## Crystals with the wurtzite structure: calculated c-axis phonon-limited hole mobility at 300 K, phonon-limited electron mobility at 300 K and formation energy

Calculations with r2SCAN in VASP 6.6.1 have given us the c-axis phonon-limited hole mobility at 300 K, phonon-limited electron mobility at 300 K and formation energy of 6 crystals with the wurtzite structure, which are set out in the table below. The mobility also draws on other calculations: HSE06 bands from VASP, and GGA electron–phonon couplings from Quantum ESPRESSO.

| crystal | c-axis phonon-limited hole mobility at 300 K (cm²/(V s)) | electron mobility at 300 K (cm²/(V s)) | formation energy (eV/atom) |
|---|---|---|---|
| AlN | 163 | 841.50 | -1.693 |
| MgTe | 31 | 425.12 | -1.058 |
| ZnS | 28 | 437.83 | -0.981 |
| CdSe | 33 | 706.90 | -0.752 |
| ZnTe | 92 | 1189.59 | -0.562 |
| InN | 49 | 6133.64 | -0.128 |

Among these crystals, InN has the highest formation energy, at -0.128 eV/atom, while AlN has the lowest, at -1.693 eV/atom. There is a general tendency for the formation energy to be higher where the phonon-limited electron mobility at 300 K is higher, even if not every crystal follows it. The comparison between AlN and ZnS runs the other way. Although the phonon-limited electron mobility at 300 K of AlN is higher, at 841.50 cm²/(V s) against 437.83 cm²/(V s), its formation energy is lower, at -1.693 eV/atom against -0.981 eV/atom.